Table of minimum direct gap and electron affinity for films with (11-20) faces

We look at 9 films with (11-20) faces. The table gives their minimum direct gap and electron affinity. The values were calculated in VASP with r2SCAN.

<table>
<tr><th>crystal</th><th>crystal structure</th><th>film</th><th>minimum direct gap (eV)</th><th>electron affinity (eV)</th></tr>
<tr><td>Sn3TeSeS(11-20)</td><td>P3m1</td><td>6.4 Å</td><td>0.83</td><td>3.97</td></tr>
<tr><td>In3P2N(11-20)</td><td>P3m1</td><td>7.9 Å</td><td>1.05</td><td>4.44</td></tr>
<tr><td>RbPb2AsBr2(11-20)</td><td>P-6m2</td><td>8.6 Å</td><td>1.14</td><td>3.17</td></tr>
<tr><td>ZnSiN2(11-20)</td><td>P3m1</td><td>4.6 Å</td><td>1.44</td><td>4.25</td></tr>
<tr><td>Si(11-20)</td><td>R-3</td><td>7.0 Å, H-capped</td><td>1.68</td><td>3.48</td></tr>
<tr><td>In5As4P(11-20)</td><td>R3m</td><td>4.3 Å</td><td>1.96</td><td>3.48</td></tr>
<tr><td>SiGe(11-20)</td><td>wurtzite</td><td>7.9 Å, H-capped</td><td>2.46</td><td>2.94</td></tr>
<tr><td>Ge(11-20)</td><td>P6_3/mmc</td><td>6.0 Å, H-capped</td><td>2.62</td><td>2.84</td></tr>
<tr><td>Mg3HgSe2S2(11-20)</td><td>P3m1</td><td>4.1 Å</td><td>2.96</td><td>3.34</td></tr>
</table>

The electron affinity and the minimum direct gap mostly move in opposite ways. A crystal with a larger electron affinity usually has a smaller minimum direct gap. Not every pair follows the trend. Take In5As4P(11-20) and RbPb2AsBr2(11-20), with an electron affinity of 3.48 eV and 3.17 eV. The minimum direct gap values are 1.96 eV and 1.14 eV. So the minimum direct gap of In5As4P(11-20) is larger, against the trend. Of all the crystals, In3P2N(11-20) has the largest electron affinity. It is 4.44 eV. At the other end stands Ge(11-20), with 2.84 eV.